**Calculated bulk modulus and estimated Vickers hardness for crystals of space group Pm**

The table lists the bulk modulus and estimated Vickers hardness of 8 crystals of space group Pm, all calculated with PET-OMAD-S in UPET 0.3.1.

| crystal | bulk modulus (GPa) | estimated Vickers hardness (GPa) |
|---|---|---|
| Ga2InBAs4 | 69.2 | 6 |
| Si8GeC7 | 184.1 | 21 |
| Si7C | 101.7 | 9 |
| Ga5InAs4P2 | 65.9 | 5 |
| Ga3InAs2P2 | 68.1 | 5 |
| Si5Ge6Sn | 70.5 | 6 |
| Al3GaSb2AsP | 60.8 | 5 |
| AlIn7Sb3As2P3 | 53.0 | 4 |

We find the highest estimated Vickers hardness for Si8GeC7, at 21 GPa, and the lowest estimated Vickers hardness for AlIn7Sb3As2P3, at 4 GPa. The bulk modulus and the estimated Vickers hardness mostly go up together in this table. Splitting the table, we find a mean estimated Vickers hardness of 12 GPa among the 3 crystals that contain silicon and 5 GPa among the remaining ones.